**Minimum direct gaps in a set of crystals that contain gallium**

The following table holds calculated values. It gives the minimum direct gaps for 18 crystals that contain gallium. The calculations used AM05 in SIESTA. The crystal structures had been relaxed beforehand with a different method, PBEsol. The mean atomic mass is fixed by the composition. It was not calculated.

```
crystal         structure  mean atomic mass (u)  minimum direct gap (eV)
AlGa2In2As5           R3m                  77.1                    0.191
Ga3In2N5             R-3m                  50.9                    0.715
GaFeO3                R32                  34.7                    0.755
Ga5As4P             I-4m2                  67.9                    0.862
Y5GaN6              P-6m2                  49.9                    1.010
AlGaIn3P5              Cm                  59.6                    1.317
GaInS3                 Cc                  56.1                    1.331
Y2ScGaN4             R-3m                  43.6                    1.333
Sr2NbGaO6          P4/mmm                  43.4                    1.428
ZnGa6SiN8           P-42m                  39.0                    1.830
YAl2GaN4             Pmmm                  33.6                    1.974
AlGaIn2O6              R3                  42.2                    2.142
Al5GaP6              P31m                  32.5                    2.163
Sc3Zn2Ga3CdO12         Cm                  37.1                    2.328
AlGa2N3                Cm                  34.7                    2.676
ScAl6GaN8            C2/m                  24.3                    2.796
AlGaO3               R-3c                  28.9                    3.028
ScGaN2             Pmn2_1                  35.7                    3.100
```

The minimum direct gap ranges from 0.191 eV for AlGa2In2As5 to 3.100 eV for ScGaN2. As a rule, a larger minimum direct gap goes with a lower mean atomic mass in this table. Sr2NbGaO6 and GaFeO3 go against this tendency. The minimum direct gap of Sr2NbGaO6 is larger, at 1.428 eV against 0.755 eV. Yet its mean atomic mass is higher, at 43.4 u against 34.7 u. Consider the 4 crystals that contain scandium. Their minimum direct gap has a mean of 2.389 eV. The other crystals have a mean minimum direct gap of 1.530 eV.